How crystals of space group R-3m compare: minimum direct gaps

Here are 15 crystals of space group R-3m with their minimum direct gaps. None of these numbers were measured. They come from LDA calculations run in Elk. These calculations start from structures that were already relaxed with PBEsol. The mean atomic mass is simply worked out from the chemical formula, not from the calculations.

| crystal | minimum direct gap (eV) | mean atomic mass (u) |
|---|---|---|
| K2BrCl | 4.27 | 48.39 |
| KScO2 | 4.00 | 29.01 |
| Na2HCl | 3.82 | 20.61 |
| GaAlN2 | 2.68 | 31.18 |
| RbLaS2 | 2.63 | 72.12 |
| ScAlN2 | 2.46 | 24.99 |
| NaInS2 | 1.87 | 50.48 |
| Ca2PI | 1.72 | 59.51 |
| Ca2PCl | 1.56 | 36.65 |
| AgHF2 | 1.25 | 36.72 |
| AgBiS2 | 1.06 | 95.24 |
| NaSbTe2 | 1.01 | 99.99 |
| InTlS2 | 0.93 | 95.83 |
| CoAgO2 | 0.36 | 49.70 |
| Pb2SeS | 0.16 | 131.36 |

There is a clear trend. A higher mean atomic mass tends to come with a smaller minimum direct gap. A few crystals may break it. Not every crystal fits. K2BrCl has a higher mean atomic mass than ScAlN2, 48.39 u against 24.99 u. Yet its minimum direct gap is larger, 4.27 eV against 2.46 eV. Likewise, compare RbLaS2 with AgHF2. The mean atomic mass is 72.12 u for RbLaS2 and 36.72 u for AgHF2. The minimum direct gap is 2.63 eV for RbLaS2 and 1.25 eV for AgHF2. Here the crystal with the higher mean atomic mass has the minimum direct gap that is larger. The 3 crystals that contain chlorine have a mean minimum direct gap of 3.22 eV. The others average 1.68 eV. K2BrCl has the largest minimum direct gap in the table, at 4.27 eV. Pb2SeS has the smallest, at 0.16 eV.